The table below lists the band gaps of 11 crystals that contain barium, as they were calculated with SCAN in VASP 6.6.1. The crystal structures had been relaxed beforehand with PBEsol. The mean atomic mass was derived from the formula of each crystal rather than from the calculations.

| crystal | structure | band gap (eV) | mean atomic mass (u) |
|---|---|---|---|
| BaNa2BrN | P4/mmm | 0.00 | 55.4 |
| BaSrTi2O6 | P4mm | 2.25 | 41.7 |
| Ba2SrHf3O9 | Cmmm | 4.18 | 69.4 |
| BaZr2PbO6 | P4/mmm | 3.65 | 62.3 |
| Ba2ZrTiO6 | Fm-3m | 2.82 | 51.0 |
| BaCaTi2O6 | P4mm | 2.18 | 36.9 |
| Ba3Mn2IrO9 | R3m | 0.00 | 57.2 |
| BaCl2 | Pnma | 5.55 | 69.4 |
| BaMgPCl | P4/nmm | 0.00 | 57.0 |
| BaMg2Sb2 | P-3m1 | 1.13 | 85.9 |
| BaSrIrO4 | I4mm | 0.00 | 68.7 |

The crystals Ba2SrHf3O9 and BaSrIrO4 had nearly the same mean atomic mass, 69.4 u and 68.7 u, but clearly different values of the band gap: 4.18 eV and 0.00 eV. Across these crystals, the band gap did not follow the mean atomic mass in any recognisable way. Not all of these crystals were necessarily possible to make. The calculations did not decide this, and some existed only on paper.